## Calculated transverse speed of sound, volume per atom and minimum direct gap for crystals of space group Cm

We ran PBE calculations in VASP 6.6.1 for 11 crystals of space group Cm. The table gives the resulting transverse speed of sound, volume per atom and minimum direct gap for each of them.

<table>
<tr><th>crystal</th><th>transverse speed of sound (km/s)</th><th>volume per atom (Å³)</th><th>minimum direct gap (eV)</th></tr>
<tr><td>Al8AsP7</td><td>4.31</td><td>21.173</td><td>1.6</td></tr>
<tr><td>Sc2TiSiO7</td><td>4.14</td><td>12.611</td><td>4.1</td></tr>
<tr><td>Y2ScInN4</td><td>3.98</td><td>13.571</td><td>1.4</td></tr>
<tr><td>Al4GaAsP4</td><td>3.98</td><td>21.376</td><td>1.8</td></tr>
<tr><td>Zn3CdSeS3</td><td>2.40</td><td>22.451</td><td>1.4</td></tr>
<tr><td>Al2GaInSb4</td><td>2.34</td><td>31.645</td><td>0.2</td></tr>
<tr><td>NaZrTiBiO6</td><td>2.26</td><td>16.588</td><td>3.2</td></tr>
<tr><td>MgZn3Se4</td><td>2.23</td><td>24.475</td><td>1.4</td></tr>
<tr><td>Zn2CdHgS4</td><td>2.08</td><td>23.233</td><td>0.8</td></tr>
<tr><td>ZnCdHgTe3</td><td>1.59</td><td>34.032</td><td>0.2</td></tr>
<tr><td>Rb2K2Se3S3</td><td>1.56</td><td>32.486</td><td>1.0</td></tr>
</table>

On the whole, a higher transverse speed of sound tends to come with a smaller volume per atom. An exception: Al8AsP7 has a transverse speed of sound of 4.31 km/s and Y2ScInN4 one of 3.98 km/s, so the transverse speed of sound of Al8AsP7 is higher. Even so, the volume per atom of Al8AsP7 (21.173 Å³) is larger than that of Y2ScInN4 (13.571 Å³).